We calculated the ionisation energy, electron affinity and band gap of 14 films with (11-20) faces with PBEsol, using VASP, and collected the results in the table below.

| crystal | crystal structure | film | ionisation energy (eV) | electron affinity (eV) | band gap (eV) |
|---|---|---|---|---|---|
| Cs2TiPCl(11-20) | P-6m2 | 6.4 Å | 2.8 | 2.62 | 0.212 |
| LuCuIN(11-20) | P3m1 | 7.4 Å | 4.0 | 2.62 | 1.404 |
| SrZn2P2(11-20) | P-3m1 | 4.0 Å | 4.1 | 2.63 | 1.514 |
| Mg2ZnO3(11-20) | P-3m1 | 4.5 Å | 4.3 | 3.85 | 0.484 |
| SnPbTeSe(11-20) | R3m | 6.6 Å | 4.4 | 4.09 | 0.344 |
| SiGe4Sn(11-20) | P3m1 | 6.1 Å, H-capped | 4.6 | 3.47 | 1.172 |
| GaInSbAs(11-20) | R3m | 10.8 Å | 4.7 | 4.16 | 0.537 |
| Al4GaSb2P3(11-20) | R3m | 8.1 Å | 5.1 | 4.32 | 0.803 |
| ZnCdAsI(11-20) | R3m | 6.6 Å | 5.3 | 3.75 | 1.591 |
| Al2CO(11-20) | P-6m2 | 3.5 Å | 5.5 | 3.36 | 2.184 |
| Al3In2As3P2(11-20) | R3m | 4.1 Å | 5.6 | 3.75 | 1.835 |
| TaAgO3(11-20) | R-3c | 5.5 Å | 5.6 | 3.45 | 2.190 |
| Zn2TeS(11-20) | R3m | 4.0 Å | 5.7 | 3.08 | 2.649 |
| Zn4Se3S(11-20) | R3m | 9.8 Å | 5.7 | 3.81 | 1.921 |

Across the table, the ionisation energy and the band gap mostly increased together. The comparison of GaInSbAs(11-20) with SrZn2P2(11-20) ran counter to this: an ionisation energy of 4.7 eV against 4.1 eV came with a band gap of 0.537 eV against 1.514 eV, so the band gap of GaInSbAs(11-20) was smaller. Among these crystals, the band gap was largest for Zn2TeS(11-20), with 2.649 eV, and smallest for Cs2TiPCl(11-20), with 0.212 eV.